**Computed density, mean nearest-neighbour distance and formation energy of crystals of two elements**

The following values are calculated, not measured: density, mean nearest-neighbour distance and formation energy for 9 crystals of two elements, obtained with rev-vdW-DF2 in VASP.

```
crystal             density (g/cm³)  mean nearest-neighbour distance (Å)  formation energy (eV/atom)
H2O (I4_1/amd)                  1.6                                0.995                      −1.032
Ti3N (P6_322)                   4.8                                2.065                      −1.062
Mo3N (P6_322)                   9.6                                2.076                      −0.288
VS2 (R3m)                       3.9                                2.342                      −1.043
SnS2 (Fd-3m)                    4.3                                2.591                      −0.532
MgRh (CsCl type)                7.1                                2.684                      −0.434
SnSe2 (Fd-3m)                   5.7                                2.738                      −0.349
HgBr (wurtzite)                 7.2                                2.802                      −0.234
PbSe (zinc blende)              5.9                                2.965                      −0.298
```

Crystals with a higher formation energy tend to have a higher density as well, although the trend is not strict. An exception is H2O: its formation energy (−1.032 eV/atom) is higher than that of Ti3N (−1.062 eV/atom), yet its density (1.6 g/cm³) is lower than that of Ti3N (4.8 g/cm³).